A table of lattice parameter a and density for crystals of space group Pmn2_1 that contain silicon

This table summarizes lattice parameter a and density of 16 crystals of space group Pmn2_1 that contain silicon, as computed at the PBE level with CP2K 2026.2.

```
crystal     a (Å)  density (g/cm³)
TiSiO4      2.836             4.13
SiGe2       4.009             4.22
TiNiSi2     3.805             5.16
TiPdSi2     3.907             5.95
Ti2Ni2SiSn  3.803             6.56
NiPdSi2     3.426             6.66
NiMoSi2     4.176             6.82
NiPdSiGe    3.371             7.56
TiPtSi2     4.053             8.50
TaNiSi2     4.085             9.18
NiPtSi2     3.527             9.25
NiIrSi2     3.472             9.46
CoIrSi2     3.084             9.79
NiPtSiGe    3.594             9.98
IrRuSi2     3.001            10.48
HfTaSiGe    3.674            10.92
```

Lattice parameters a range from 2.836 Å for TiSiO4 to 4.176 Å for NiMoSi2. No clear relation between lattice parameter a and density is apparent in this table. Despite similar lattice parameters a, 4.009 Å for SiGe2 and 4.053 Å for TiPtSi2, their densities differ clearly: 4.22 g/cm³ against 8.50 g/cm³. The series TiNiSi2 3.805 Å, TiPdSi2 3.907 Å, TiPtSi2 4.053 Å shows lattice parameter a growing with every step down the group.